# Computed Debye temperature, formation energy and estimated Vickers hardness for crystals of space group Imm2

For 14 crystals of space group Imm2 I ran MACE-MPA-0 calculations in MACE to get the Debye temperature, formation energy and estimated Vickers hardness. The values are in the table. These calculations don't tell me whether all of these crystals can actually be made. Some exist only on paper.

| crystal | elastic Debye temperature (K) | formation energy (eV/atom) | estimated Vickers hardness (GPa) |
|---|---|---|---|
| Si4SnC5 | 826 | -0.0242 | 20.3 |
| Ge3Sn3N8 | 545 | 0.1014 | 14.6 |
| Al3Ga2AsN4 | 540 | -0.7832 | 9.9 |
| B3SbP2 | 527 | -0.0250 | 9.5 |
| Al3AsP2 | 465 | -0.5848 | 6.4 |
| AlGa4As4P | 332 | -0.4010 | 5.6 |
| Al2In3P5 | 357 | -0.3863 | 5.5 |
| AlIn2AsN2 | 325 | -0.2692 | 5.5 |
| Si5Ge4C | 375 | 0.1842 | 5.3 |
| GaIn2AsP2 | 282 | -0.2901 | 4.4 |
| GaIn2B2Sb5 | 209 | 0.1932 | 3.0 |
| SiGe5Sn4 | 216 | 0.0707 | 3.0 |
| SiSn | 227 | 0.2104 | 2.7 |
| In3SbAs2 | 192 | -0.1914 | 2.7 |

The estimated Vickers hardness and the Debye temperature tend to rise together in this table, although a few rows break the pattern. I note AlGa4As4P as an exception. Against Si5Ge4C, it has the higher estimated Vickers hardness (5.6 GPa against 5.3 GPa), while its Debye temperature is lower (332 K against 375 K).

Mean Debye temperature: 273 K over the 5 crystals that contain indium, 450 K over all others. Si4SnC5 has the highest Debye temperature in the table (826 K), and In3SbAs2 has the lowest Debye temperature (192 K).